We start from 17 crystals that contain arsenic. For each of them the table gives the elastic constant C13, longitudinal speed of sound and elastic constant C33, calculated at the PBEsol level with VASP.

```
crystal      structure  C13 (GPa)  longitudinal speed of sound (km/s)  C33 (GPa)
Ca2AsCl           R-3m      20.80                                 4.5         49
Fe2AsI           P-6m2      40.30                                 3.2         52
KSr2AsCl2        P-6m2      10.17                                 3.7         54
MgHgGe2As4         I-4      47.43                                 4.1         75
CdGeAs2          I-42d      48.65                                 4.2         80
Al3Sb2As         I-4m2      44.39                                 5.0         86
CsZn4AsN2       P4/mmm      23.57                                 3.9         88
SrLiAs           P-6m2      10.36                                 4.5         91
In3SbAs2          P3m1      28.94                                 3.8         94
SrAl2As2      P6_3/mmc      32.26                                 5.3        111
Y4As2Se3         P-6m2      26.75                                 4.2        116
Ga4In3As7          R3m      33.28                                 4.4        123
Ga4B2Sb3As3       P3m1      39.73                                 4.5        153
TaAs            I4_1md     133.68                                 5.1        254
AlB3AsP3          P3m1      45.44                                 8.6        352
NbAs           WC type     144.25                                 6.2        357
B5As2P3            R3m      43.38                                 9.4        386
```

The longitudinal speed of sound ranges from 3.2 km/s for Fe2AsI to 9.4 km/s for B5As2P3. Compare the longitudinal speed of sound with the elastic constant C33: where one is higher, the other is usually higher too. The tendency does not hold for Ca2AsCl and In3SbAs2. The longitudinal speed of sound of Ca2AsCl is higher, 4.5 km/s against 3.8 km/s, but its elastic constant C33, 49 GPa, is lower than that of In3SbAs2, 94 GPa. Although Al3Sb2As and TaAs agree closely in longitudinal speed of sound (5.0 km/s and 5.1 km/s), the elastic constant C33 of Al3Sb2As is 86 GPa and that of TaAs is 254 GPa. Calculations of this kind do not tell us whether all of these crystals can be made, and some of them exist only on paper.